Crystals that contain cobalt: maximum instantaneous d-shell moment, maximum lasting d-shell moment and quasiparticle mass enhancement

The table covers 17 crystals that contain cobalt. Their maximum instantaneous d-shell moment, maximum lasting d-shell moment and quasiparticle mass enhancement were not measured but calculated, using PBEsol+DMFT as implemented in w2dynamics 1.1.5 on the bands of Quantum ESPRESSO 7.5. The structures used here had first been relaxed with r2SCAN. DMFT describes the paramagnet at 600 K. Unlike the other columns, the mean atomic mass came directly from the formula of each crystal.

| crystal | structure | max. instantaneous moment of a d shell (μB) | mean atomic mass (u) | max. lasting moment of a d shell (μB) | mass enhancement |
|---|---|---|---|---|---|
| Al3Co2 | P-3m1 | 1.3 | 40 | 0.191 | 1.34 |
| Co2Ni5Pt | I4/mmm | 1.8 | 76 | 1.429 | 3.00 |
| Ga2CoIr | P4/mmm | 1.4 | 98 | 0.335 | 1.61 |
| CaCo2Ge2 | I4/mmm | 1.4 | 61 | 0.110 | 1.29 |
| TaCo2Si2 | I4/mmm | 1.3 | 71 | 0.097 | 1.22 |
| In2Co6CN | Fm-3m | 1.5 | 61 | 0.500 | 1.99 |
| Co2NiCuSn4 | C2/m | 1.4 | 89 | 0.193 | 1.31 |
| CoPtH6 | R-3 | 1.4 | 33 | 0.543 | 2.09 |
| CoGe2 | I4/mcm | 1.4 | 68 | 0.097 | 1.25 |
| Co2SiGe3 | Pn-3m | 1.3 | 61 | 0.050 | 1.15 |
| Al4CoCu | C2/m | 1.3 | 38 | 0.065 | 1.13 |
| AlGaCo2 | P4/mmm | 1.3 | 54 | 0.170 | 1.44 |
| Co2NiPt12 | I4/m | 1.9 | 168 | 1.679 | 2.48 |
| CoPt | P4/mmm | 1.9 | 127 | 1.409 | 3.29 |
| In8CoCuPd2 | I4/mmm | 1.4 | 104 | 0.319 | 1.22 |
| Al4Co2RhRu | I4/mmm | 1.3 | 54 | 0.138 | 1.29 |
| Co3PdSi3Ge | R3 | 1.3 | 55 | 0.096 | 1.24 |

The maximum lasting d-shell moment ranged from 0.050 μB for Co2SiGe3 to 1.679 μB for Co2NiPt12. A larger quasiparticle mass enhancement tended to go with a larger maximum lasting d-shell moment in this table. Not every pair followed it. CaCo2Ge2 had a larger quasiparticle mass enhancement than In8CoCuPd2 (1.29 against 1.22), but a maximum lasting d-shell moment of 0.110 μB, which was smaller than the 0.319 μB of In8CoCuPd2. Some of the crystals listed here exist only on paper. The calculations did not establish whether each of them can be made.